Calculated shear modulus, lattice parameter a and longitudinal speed of sound for crystals with the rock-salt structure that contain sulfur

Below are the shear modulus, lattice parameter a and longitudinal speed of sound of 7 crystals with the rock-salt structure that contain sulfur, each calculated with PBE using the unnamed code.

```
crystal  shear modulus (GPa)   a (Å)  longitudinal speed of sound (km/s)
BaS                       24  6.4284                                4.19
PbS                       30  6.0087                                3.57
MnS                       40  5.1182                                4.91
LaS                       41  5.8822                                4.92
MgS                       52  5.2298                                7.39
CeS                       52  5.6875                                5.01
ScS                       55  5.2168                                6.93
```

For shear modulus, the range runs from 24 GPa for BaS up to 55 GPa for ScS. The shear modulus and the longitudinal speed of sound tend to rise together in this table. Compare PbS with BaS: PbS has the higher shear modulus (30 GPa versus 24 GPa), but a longitudinal speed of sound (3.57 km/s) that is lower than that of BaS (4.19 km/s).